The table lists surface energy and density of states near the Fermi level for 12 films that contain molybdenum. All values were calculated with PBEsol in GPAW.

| crystal | crystal structure | film | surface energy (J/m²) | DOS within 0.2 eV of the Fermi level (states/eV per atom) |
|---|---|---|---|---|
| Ta6Mo(001) | C2/m | 7.2 Å | 3.076 | 1.067 |
| WMoN2(11-20) | P3m1 | 8.7 Å | 1.547 | 0.566 |
| TaW2Mo3(010) | Cmm2 | 4.5 Å | 3.113 | 1.128 |
| WMo5(100) | P2/m | 8.2 Å | 3.447 | 0.767 |
| WMo(001) | Pmmm | 15.6 Å | 3.341 | 0.657 |
| MoGe2(001) | I4/mmm | 12.3 Å | 1.748 | 0.644 |
| MoSi(001) | P2_13 | 9.7 Å | 2.469 | 0.719 |
| MoSiGe(110) | C2/m | 12.0 Å | 2.137 | 0.498 |
| ZrMoN2(11-20) | P-6m2 | 7.5 Å | 1.855 | 0.718 |
| TaMoCN(11-20) | P-6m2 | 10.8 Å | 1.473 | 0.464 |
| Al5Mo(10-10) | P6_322 | 4.2 Å | 2.040 | 0.670 |
| W3Mo(010) | P2_1/m | 6.7 Å | 3.552 | 0.875 |

A higher density of states near the Fermi level mostly goes with a higher surface energy in this table. Compare MoSi(001) with WMo(001). MoSi(001) has the higher density of states near the Fermi level (0.719 states/eV per atom against 0.657 states/eV per atom), but its surface energy is lower (2.469 J/m² against 3.341 J/m²). For surface energy, the top value is 3.552 J/m², for W3Mo(010). The bottom value is 1.473 J/m², for TaMoCN(11-20).